Calculated transverse speed of sound and density of crystals that contain tantalum

Calculations with PET-OMat-S in UPET gave the transverse speed of sound and density of 6 crystals that contain tantalum. The table shows the results.

```
crystal	structure	transverse speed of sound (km/s)	density (g/cm³)
TaN	rock salt	2.214	15.01
TiTaW2	P4mm	1.976	14.79
Ta7NbN8	P-6m2	3.549	14.18
TiTaC	R3m	2.240	9.78
TiTaSi2	P4/mmm	2.404	7.03
Ti3TaAl8	Imm2	3.966	4.68
```

Crystals with a higher density mostly have a lower transverse speed of sound. TaN and TiTaW2 break the pattern. The density is 15.01 g/cm³ for TaN and 14.79 g/cm³ for TiTaW2. The transverse speed of sound is 2.214 km/s for TaN and 1.976 km/s for TiTaW2, so that of TaN is higher. In this table, the density of TaN is the highest, at 15.01 g/cm³. That of Ti3TaAl8 is the lowest, at 4.68 g/cm³.